**Crystals of three elements: calculated elastic constant C44 and shear modulus**

Calculated values of the elastic constant C44 and shear modulus for 17 crystals of three elements are summarized below. The calculations used PBEsol+D3 as implemented in SIESTA 5.4.2.

| crystal | structure | C44 (GPa) | shear modulus (GPa) |
|---|---|---|---|
| Rb4HCl3 | P4/mmm | 4.8 | 8.09 |
| NaAgBr2 | R-3m | 18.2 | 12.89 |
| ZnSnSe2 | R3m | 10.7 | 15.94 |
| Ag2SiF6 | Fm-3m | 22.7 | 18.04 |
| Al4Se3S | P3m1 | 11.8 | 21.36 |
| KBiO3 | R-3 | 19.8 | 23.79 |
| AlGa2Sb3 | P3m1 | 27.4 | 31.12 |
| As2Te2Se | R-3m | 42.3 | 33.45 |
| CuSbN2 | I-42d | 49.3 | 35.21 |
| Mg3H4O5 | P-3m1 | 28.9 | 49.72 |
| Ga3BAs4 | P-43m | 64.3 | 51.62 |
| LiZnP | half-Heusler | 60.6 | 54.06 |
| LiInO2 | R-3m | 41.2 | 54.77 |
| CuAsN2 | I-42d | 77.0 | 58.14 |
| ZnIn2O4 | spinel | 69.1 | 59.38 |
| MgBe2P2 | P-3m1 | 43.7 | 63.06 |
| ZnGa2O4 | spinel | 108.2 | 81.06 |

A higher elastic constant C44 is mostly accompanied by a higher shear modulus in this set, though not in every case. Compared with LiInO2, CuSbN2 has a higher elastic constant C44 (49.3 GPa versus 41.2 GPa) but a shear modulus that is lower (35.21 GPa versus 54.77 GPa), contrary to the general tendency.

The 3 crystals that contain gallium have a mean elastic constant C44 of 66.6 GPa, the others one of 35.7 GPa. Of all entries, ZnGa2O4 shows the highest elastic constant C44 and Rb4HCl3 the lowest, at 108.2 GPa and 4.8 GPa respectively.